Calculated volumes per atom of crystals that contain carbon

Calculations with PET-MAD-S 1.6 in UPET 0.3.1 gave the volumes per atom shown below for 12 crystals that contain carbon. Mean atomic mass is derived from the formula, not from the calculations.

| crystal | volume per atom (Å³) | mean atomic mass (u) |
|---|---|---|
| Hf6Al2CN (C2/m) | 16.9 | 115.09 |
| Ta4PtSnC4 (P3m1) | 15.8 | 108.56 |
| Ta4VWC6 (P3m1) | 10.6 | 85.89 |
| HfNbAlC (P-6m2) | 15.4 | 77.60 |
| Ti3InC (Pm-3m) | 15.1 | 54.09 |
| Sn3C5 (P-43m) | 12.9 | 52.02 |
| Ge2SnC3 (Cc) | 13.2 | 50.00 |
| MgAlNi6C2 (P4/mmm) | 10.7 | 42.75 |
| Zr2Al3C4 (P6_3/mmc) | 12.0 | 34.60 |
| Nb2Si3C5 (R3m) | 11.9 | 33.01 |
| Ti3VC4 (I4/mmm) | 9.9 | 30.32 |
| SiC2N4 (I-42d) | 6.9 | 15.45 |

As a rule, the volume per atom is larger for the crystals whose mean atomic mass is higher. The tendency does not hold for Ta4VWC6 and Ge2SnC3. Although Ta4VWC6 has the higher mean atomic mass, 85.89 u against 50.00 u, its volume per atom of 10.6 Å³ is smaller than the 13.2 Å³ of Ge2SnC3. The volume per atom is largest for Hf6Al2CN, at 16.9 Å³, and smallest for SiC2N4, at 6.9 Å³.